**How crystals of space group Pm that contain silver compare in density and lattice parameter a**

For 9 crystals of space group Pm that contain silver, we calculate the density and lattice parameter a with PBE, running the calculations in the unnamed plane-wave code, and collect the results in the table below. One column, the mean atomic mass, stands apart: the formula determines it, not the calculations.

```
crystal,density (g/cm³),a (Å),mean atomic mass (u)
Cd3Ni2AgPtSn3,9.3,5.4829,111
In2AgAu5O4,9.5,5.1593,116
AlCu3Ag3Sn,8.5,4.8737,82
Co10Ag3Pd,9.4,4.5610,73
Co10AgPd3,9.6,4.5400,73
In4Co3Ni3AgPd,8.3,5.1930,86
In3Cu2Ag5,8.7,6.6478,101
InCuAgSn,8.0,5.7348,101
Cd3Ni2Ag2Sn3,8.3,5.5459,103
```

In3Cu2Ag5 has the largest lattice parameter a in the table, 6.6478 Å, while Co10AgPd3 has the smallest, 4.5400 Å. The table shows an opposing tendency: a larger lattice parameter a usually goes with a lower density. The trend does not hold for In3Cu2Ag5 and In4Co3Ni3AgPd. The lattice parameter a of In3Cu2Ag5 (6.6478 Å) exceeds that of In4Co3Ni3AgPd (5.1930 Å), while the density of In3Cu2Ag5 (8.7 g/cm³) is higher than the 8.3 g/cm³ of In4Co3Ni3AgPd. On average, the lattice parameter a comes to 4.7647 Å for the 3 crystals that contain palladium and to 5.5741 Å for the rest.

These calculations do not show whether all of these crystals can actually be made, and some of them exist only on paper.